The table lists the maximum atomic spin moment and degree of spin polarisation near the Fermi level of 13 crystals that contain oxygen, calculated with r2SCAN in the unnamed code. Structure relaxation was done separately, with LDA.

| crystal | structure | max. spin moment of an atom (μB) | degree of spin polarisation (%) |
|---|---|---|---|
| Cr2SeO | P-4m2 | 2.34 | 5.43 |
| CoNi2O3 | Immm | 2.26 | 21.23 |
| Mn2SeO | I-4m2 | 3.26 | 31.34 |
| Fe2SeO | I-4m2 | 3.07 | 45.05 |
| BiFeO3 | R3c | 3.41 | 45.55 |
| BaRu2PbO6 | Imm2 | 1.06 | 91.38 |
| BaSrRu2O6 | Imm2 | 1.08 | 92.11 |
| BaCaRu2O6 | Imm2 | 1.07 | 98.51 |
| YTiO3 | R3c | 0.62 | 99.98 |
| TiGaO3 | R3c | 0.69 | 99.99 |
| HfVO4 | P-4m2 | 0.88 | 100.00 |
| TiAlO3 | R3c | 0.70 | 100.00 |
| TiVO4 | Cmmm | 0.80 | 100.00 |

Crystals with a larger maximum atomic spin moment mostly have a lower degree of spin polarisation near the Fermi level. BiFeO3 runs against this: its maximum atomic spin moment is larger than that of Cr2SeO (3.41 μB against 2.34 μB), but its degree of spin polarisation near the Fermi level is higher (45.55 % against 5.43 %). The maximum atomic spin moment averages 2.89 μB over the 3 crystals that contain selenium and 1.26 μB over all others. BiFeO3 has the largest maximum atomic spin moment in the table (3.41 μB), and YTiO3 has the smallest (0.62 μB).